# Table of maximum atomic spin moment, Fermi velocity and density of states near the Fermi level for crystals of space group R3m

This table contains calculated values of the maximum atomic spin moment, Fermi velocity and density of states near the Fermi level for 6 crystals of space group R3m. The calculations were made with LAK in VASP. Prior to these calculations, the structures had been relaxed with PBEsol.

```
crystal   max. spin moment of an atom (μB)  mean Fermi velocity (×10⁵ m/s)  DOS within 0.2 eV of the Fermi level (states/eV per atom)
HfCrNO                               1.390                            3.04                                                       0.35
TiCrCN                               2.531                            4.03                                                       0.34
HfVSiC                               0.810                            3.87                                                       0.48
FeNiPdPt                             3.184                            3.88                                                       0.83
NiCu2Pt                              0.967                            5.14                                                       0.52
CoCu2Pt                              2.117                            5.47                                                       0.51
```

The maximum atomic spin moment ranges from 0.810 μB for HfVSiC to 3.184 μB for FeNiPdPt. No clear relation between the maximum atomic spin moment and the Fermi velocity is seen in this table.